# Worked example with crystals of three elements: maximum zone-centre phonon frequency without LO shift and Debye temperature

Below you will find 10 crystals of three elements. Their maximum zone-centre phonon frequency without LO shift and Debye temperature were calculated with MACE-MPA-0, and MACE was the program used.

| crystal | max. phonon at Γ, no LO shift (cm⁻¹) | elastic Debye temperature (K) |
|---|---|---|
| AlGaAu (half-Heusler) | 215.6 | 222.14 |
| Pb6SeS5 (P-3m1) | 259.8 | 198.85 |
| MgZnSe2 (Pmc2_1) | 266.9 | 249.50 |
| NiWSi2 (P4/mmm) | 300.7 | 359.33 |
| HfNiSi2 (P4/mmm) | 325.9 | 355.47 |
| VWSi4 (I4_1/amd) | 385.4 | 639.15 |
| TaNb7C8 (Fmm2) | 505.9 | 470.54 |
| TaCrC2 (P4/mmm) | 507.1 | 581.96 |
| TiNbC2 (P-3m1) | 576.1 | 648.71 |
| Si3SnC4 (P-43m) | 789.9 | 742.41 |

The highest Debye temperature belongs to Si3SnC4, at 742.41 K. At the other end sits Pb6SeS5, whose Debye temperature of 198.85 K is the lowest in the table. One trend stands out: when the Debye temperature is higher, the maximum zone-centre phonon frequency without LO shift is in most cases higher too. Looking closely, AlGaAu and Pb6SeS5 do not fit the pattern. The Debye temperature is 222.14 K for AlGaAu and 198.85 K for Pb6SeS5, while the maximum zone-centre phonon frequency without LO shift is 215.6 cm⁻¹ for AlGaAu and 259.8 cm⁻¹ for Pb6SeS5, so the maximum zone-centre phonon frequency without LO shift of AlGaAu is lower.